## Distance to the site's neighbours and change in volume per atom of point defects in crystals that contain nitrogen

The table below lists the distance to the site's neighbours and change in volume per atom of 15 point defects in crystals that contain nitrogen, all calculated with PBE in VASP.

\begin{tabular}{lrrrr}
\hline
crystal & crystal structure & defect & mean distance to neighbours (Å) & change in volume (\%) \\
\hline
ScN & rock salt & 12.5\% C & 2.2806 & 1.419 \\
Ge2SiN4 & I-42d & Sb-doped, cell of 28 atoms & 2.1003 & 3.626 \\
NbMoCN & P3m1 & O-doped, cell of 32 atoms & 2.2941 & 0.524 \\
InAlN2 & Cm & C-doped, cell of 36 atoms & 2.1078 & 0.570 \\
Nb2WCN2 & P3m1 & Se-doped, cell of 24 atoms & 2.3962 & 4.886 \\
ZrHf2CN & R3m & B-doped, cell of 35 atoms & 2.3401 & 0.986 \\
Ga5InN6 & Cm & Sb-doped, cell of 36 atoms & 2.4859 & 5.988 \\
Ta3CN2 & R32 & O-doped, cell of 24 atoms & 2.2788 & 0.171 \\
B2PN & Cm & S-doped, cell of 24 atoms & 1.9438 & 5.324 \\
InN & wurtzite & 25\% C & 2.2314 & 1.861 \\
AlGaAsN & P3m1 & Ge-doped, cell of 36 atoms & 2.4175 & -0.324 \\
MoN & P6\_3mc & S-doped, cell of 32 atoms & 2.3715 & 2.763 \\
CaN2 & I4/mmm & 25\% C & 1.2250 & 4.865 \\
Ga3InN4 & Amm2 & 16.7\% Pb, −0.5\% biaxial strain in the (010) plane & 2.2130 & 3.886 \\
Nb4N3 & I4/mmm & O-doped, cell of 35 atoms & 2.2689 & 0.201 \\
\hline
\end{tabular}

The change in volume per atom is largest for Sb-doped Ga5InN6 and smallest for Ge-doped AlGaAsN, with values of 5.988 % and -0.324 % respectively. The distances to the site's neighbours and changes in volume per atom listed here do not follow each other in any evident way. For Se-doped Nb2WCN2 the distance to the site's neighbours is 2.3962 Å and the change in volume per atom 4.886 %. For Ge-doped AlGaAsN the values are 2.4175 Å and -0.324 %, so only the change in volume per atom differs appreciably.